Table of density, volume per atom and effective hole mass: crystals of space group I4/m

For 7 crystals of space group I4/m, the density, volume per atom and effective hole mass given here were computed at the PBE level using Quantum ESPRESSO.

```
crystal    density (g/cm³)  volume per atom (Å³)  hole mass (mₑ)
YIn4N5                7.68                 13.37           0.575
Sr2ZrHfO6             6.38                 14.08           2.255
BaSnO3                5.73                 17.63           4.894
Sc4InN5               5.13                 11.80           0.438
BaZrO3                5.12                 17.95           2.385
YAl4N5                4.44                  9.97           0.456
Li6Br3N               2.71                 18.08           2.418
```

Taken as a whole, the entries with a larger volume per atom also show a larger effective hole mass in most cases. Sc4InN5 and YAl4N5 run counter to this tendency. Sc4InN5 has the larger volume per atom of the two, 11.80 Å³ against 9.97 Å³, but a smaller effective hole mass, 0.438 mₑ against 0.456 mₑ.